**Computed values of effective hole mass, effective electron mass and band gap for crystals that contain scandium**

Listed below are 11 crystals that contain scandium with their effective hole mass, effective electron mass and band gap, as computed with WC in FLEUR. Before these calculations, the structures had been relaxed with PBEsol. The column of mean atomic mass depends only on the formula of each crystal, not on the calculations. Band gaps calculated with WC are usually smaller than measured values. Whether each of these crystals can be prepared is not determined by such calculations. Some are known only as theoretical structures.

<table>
<tr><th>crystal</th><th>structure</th><th>mean atomic mass (u)</th><th>hole mass (mₑ)</th><th>electron mass (mₑ)</th><th>band gap (eV)</th></tr>
<tr><td>YSc2InN4</td><td>P2/m</td><td>43.71</td><td>0.401</td><td>0.271</td><td>0.71</td></tr>
<tr><td>Sc2InN3</td><td>P-3m1</td><td>41.13</td><td>0.405</td><td>0.515</td><td>0.98</td></tr>
<tr><td>ScGa2InO6</td><td>P-3m1</td><td>39.52</td><td>2.107</td><td>0.296</td><td>2.10</td></tr>
<tr><td>YSc4InN6</td><td>Cm</td><td>38.97</td><td>0.482</td><td>0.298</td><td>0.47</td></tr>
<tr><td>Sc2GaInO6</td><td>P-3m1</td><td>37.04</td><td>0.678</td><td>0.286</td><td>2.12</td></tr>
<tr><td>Sc2AlInN4</td><td>R-3m</td><td>35.97</td><td>0.632</td><td>0.522</td><td>1.32</td></tr>
<tr><td>Sc6GaInN8</td><td>C2/m</td><td>35.40</td><td>0.328</td><td>0.280</td><td>0.59</td></tr>
<tr><td>YScAl2N4</td><td>P4/mmm</td><td>30.48</td><td>0.274</td><td>0.272</td><td>0.39</td></tr>
<tr><td>Sc2AlGaN4</td><td>Pmmm</td><td>30.33</td><td>0.290</td><td>0.265</td><td>0.49</td></tr>
<tr><td>YSc2Al2N5</td><td>R-3m</td><td>30.28</td><td>0.442</td><td>0.299</td><td>0.35</td></tr>
<tr><td>ScAlN2</td><td>P-4m2</td><td>24.99</td><td>1.940</td><td>0.621</td><td>2.09</td></tr>
</table>

Where the effective electron mass is larger, the effective hole mass is mostly larger too. Sc2InN3 and Sc2GaInO6 are one exception. Sc2InN3 has the larger effective electron mass of the two, 0.515 mₑ compared with 0.286 mₑ, while its effective hole mass, 0.405 mₑ, is smaller than that of Sc2GaInO6, 0.678 mₑ.

In addition, Sc2AlInN4 has a larger effective electron mass than ScGa2InO6 (0.522 mₑ and 0.296 mₑ, respectively) but a smaller effective hole mass (0.632 mₑ and 2.107 mₑ, respectively), which constitutes a further exception. The 4 crystals that contain gallium have a mean effective electron mass of 0.282 mₑ, the others a mean of 0.400 mₑ.